The following table collects calculated maximum zone-centre phonon frequency without LO shift, density, minimum optical phonon frequency and mean nearest-neighbour distance for 9 crystals of space group P2/m. We obtain them with PBEsol in VASP 6.6.1.

```
crystal,"max. phonon at Γ, no LO shift (cm⁻¹)",density (g/cm³),min. optical phonon at Γ (cm⁻¹),mean nearest-neighbour distance (Å)
NaLiO4,1197.90,2.412,95,1.616
Mg4TiSnO8,698.45,4.362,-100,2.006
Mg4ZrSnO8,701.87,4.577,100,2.036
CaMgZn4As4,232.58,5.299,61,2.567
BaSrSb4O12,665.07,5.466,61,2.074
Ti2SiGe,353.94,5.500,100,2.602
Mg4HfSnO8,714.60,5.542,96,2.035
Al3Cu2Ag,327.21,6.150,86,2.610
GeBiTe2,120.98,7.555,-91,3.091
```

- As a rule, the maximum zone-centre phonon frequency without LO shift is lower where the mean nearest-neighbour distance is larger.
- The tendency does not hold for Mg4ZrSnO8 and Mg4TiSnO8. Although Mg4ZrSnO8 has a larger mean nearest-neighbour distance (2.036 Å against 2.006 Å), its maximum zone-centre phonon frequency without LO shift is higher than that of Mg4TiSnO8 (701.87 cm⁻¹ against 698.45 cm⁻¹).
- Splitting the table, we find a mean maximum zone-centre phonon frequency without LO shift of 795.58 cm⁻¹ for the 5 crystals that contain oxygen and of 258.68 cm⁻¹ for all others.
- Each step down the group raises the maximum zone-centre phonon frequency without LO shift, as the series Mg4TiSnO8 698.45 cm⁻¹, Mg4ZrSnO8 701.87 cm⁻¹, Mg4HfSnO8 714.60 cm⁻¹ shows.
- The lowest maximum zone-centre phonon frequency without LO shift belongs to GeBiTe2 (120.98 cm⁻¹), the highest maximum zone-centre phonon frequency without LO shift to NaLiO4 (1197.90 cm⁻¹).

In this table, a negative phonon frequency stands for an imaginary frequency. An imaginary frequency means that the structure is not stable in this form.